## Crystals that contain phosphorus: calculated density and band gap

For 8 crystals that contain phosphorus, the table reports density and band gap as obtained from calculations with r2SCAN. These calculations were carried out in the unnamed plane-wave code.

```
crystal,structure,density (g/cm³),band gap (eV)
P3N5,C2/c,2.75,4.15
SbP,P4/mmm,6.12,0.00
HgP,zinc blende,7.79,0.00
Ga4SbP3,Pmm2,4.62,0.85
PbP2,Pnnm,5.82,0.00
Al4SbP3,P-4m2,2.97,0.98
AlP,wurtzite,2.34,2.30
Al3Sb2P,Imm2,3.76,1.17
```

HgP shows the highest density in the table, with 7.79 g/cm³. AlP lies at the other end, with 2.34 g/cm³. The data show a tendency for the density and the band gap to move in opposite directions. A crystal with a higher density mostly has a smaller band gap. A counterexample is found in P3N5 and AlP. With 2.75 g/cm³ against 2.34 g/cm³, P3N5 has the higher density. With 4.15 eV against 2.30 eV, its band gap is still larger than that of AlP. A mean density of 3.02 g/cm³ is found for the 3 crystals that contain aluminium. The other crystals give a mean of 5.42 g/cm³.